# Calculated minimum optical phonon frequency, lattice parameter a and maximum zone-centre phonon frequency without LO shift of crystals of the NiAs type that contain tin

Below are the minimum optical phonon frequency, lattice parameter a and maximum zone-centre phonon frequency without LO shift of 7 crystals of the NiAs type that contain tin. All values come from PET-OMat-S calculations run in UPET 0.3.1.

| crystal | min. optical phonon at Γ (cm⁻¹) | a (Å) | max. phonon at Γ, no LO shift (cm⁻¹) |
|---|---|---|---|
| TiSn | 121.06 | 3.86 | 260.8 |
| CuSn | 100.72 | 4.19 | 207.6 |
| PtSn | 76.25 | 4.18 | 179.9 |
| SnSe | -60.83 | 4.21 | 145.4 |
| PdSn | 103.96 | 4.14 | 201.4 |
| AuSn | 43.24 | 4.44 | 152.6 |
| RhSn | 135.88 | 3.98 | 189.5 |

As a rule of thumb for this table, the larger the lattice parameter a, the lower the minimum optical phonon frequency, although the trend is not strict. The trend does not hold for CuSn and PtSn. The lattice parameter a is 4.19 Å for CuSn and 4.18 Å for PtSn, while the minimum optical phonon frequency is 100.72 cm⁻¹ for CuSn, which is higher than the 76.25 cm⁻¹ of PtSn. The lattice parameter a is largest for AuSn (4.44 Å) and smallest for TiSn (3.86 Å).

The phonon frequencies are listed with imaginary values shown as negative numbers. Any such value tells us the structure isn't stable in this form.